Volume per atom and density, crystals that contain germanium

Table lists 7 crystals that contain germanium with volume per atom and density, calculated with PBE in VASP 6.6.1. Mean atomic mass: taken from the formula, not computed.

| crystal | volume per atom (Å³) | mean atomic mass (u) | density (g/cm³) |
|---|---|---|---|
| Ta4Ge (I4/m) | 17.86 | 159.29 | 14.812 |
| PdGe6 (P-3m1) | 23.02 | 77.46 | 5.589 |
| GeSe2 (P6_3/mmc) | 22.49 | 76.86 | 5.675 |
| GeBr (rock salt) | 27.71 | 76.27 | 4.570 |
| TiGe4 (Pm-3m) | 23.60 | 67.68 | 4.762 |
| Ge4S (Pmma) | 24.73 | 64.52 | 4.333 |
| GeN (zinc blende) | 13.89 | 43.32 | 5.179 |

Of all entries, GeBr has the largest volume per atom and GeN the smallest (27.71 Å³ and 13.89 Å³). In most rows a higher density goes with a smaller volume per atom. GeSe2 and GeN go against the trend. Density: 5.675 g/cm³ and 5.179 g/cm³. Volume per atom: 22.49 Å³ and 13.89 Å³, so the volume per atom of GeSe2 is larger. GeSe2 is the denser of the two even though its volume per atom is larger. The reason is atomic mass: the mean for GeSe2 is 76.86 u, against 43.32 u for GeN.

PBE usually gives volumes slightly larger than measured, and so densities slightly too low.